This table holds calculated surface energy and mean nearest-neighbour distance for 11 films with (010) faces. The calculations used PET-OMat-S as implemented in UPET 0.3.1.

| crystal | crystal structure | film | surface energy (J/m²) | mean nearest-neighbour distance (Å) |
|---|---|---|---|---|
| TiVO4(010) | Cmmm | 9.9 Å | 0.58 | 1.90 |
| FeCo(010) | Imma | 5.9 Å | 2.37 | 2.42 |
| AlBN2(010) | Cm | 6.8 Å | 1.46 | 1.57 |
| YSc2N3(010) | C2/m | 14.8 Å | 2.13 | 2.21 |
| Al5Cu3Ir(010) | Imm2 | 19.5 Å | 1.12 | 2.50 |
| AgBiO2(010) | C2/m | 7.1 Å | 0.23 | 2.08 |
| Al2NiCu(010) | Cm | 4.4 Å | 1.71 | 2.46 |
| TiVSi2(010) | Cmmm | 4.2 Å | 1.05 | 2.54 |
| PdGe(010) | Pnma | 3.6 Å | 0.78 | 2.52 |
| GaIn3Sb4(010) | Cm | 6.9 Å | 0.37 | 2.78 |
| CoAs2(010) | P2_1/c | 5.8 Å | 1.05 | 2.30 |

Of all entries, FeCo(010) shows the highest surface energy (2.37 J/m²) and AgBiO2(010) the lowest surface energy (0.23 J/m²). Sorting by the surface energy gives no recognizable order in the mean nearest-neighbour distance.